Below are 11 crystals that contain strontium. Their volume per atom, density and band gap were calculated using mBEEF as implemented in VASP.

| crystal | structure | volume per atom (Å³) | density (g/cm³) | band gap (eV) |
|---|---|---|---|---|
| SrPb3 | Cu3Au type | 31.196 | 9.4 | 0.0 |
| BaSrTa2O6 | P4/mmm | 13.382 | 8.5 | 0.0 |
| BaSrPb2O6 | Imm2 | 15.542 | 7.9 | 0.4 |
| Sr2TaFeO6 | P4/mmm | 12.773 | 6.6 | 0.0 |
| Ba2SrO3 | Cmcm | 19.555 | 5.8 | 3.3 |
| Sr2TiSnO6 | Fm-3m | 12.777 | 5.7 | 3.6 |
| BaSr2O3 | Cmcm | 18.405 | 5.4 | 3.4 |
| SrZrO3 | I4/mcm | 14.019 | 5.4 | 4.2 |
| BaSr5O6 | P-62m | 17.837 | 5.2 | 3.6 |
| SrTiO3 | cubic perovskite | 12.020 | 5.1 | 2.3 |
| SrO | NiAs type | 17.274 | 5.0 | 3.7 |

In most cases a crystal with a higher density has a smaller band gap. Compare Sr2TiSnO6 and SrTiO3: 5.7 g/cm³ against 5.1 g/cm³ for the density, but 3.6 eV against 2.3 eV for the band gap, so the band gap of Sr2TiSnO6 is larger despite its higher density.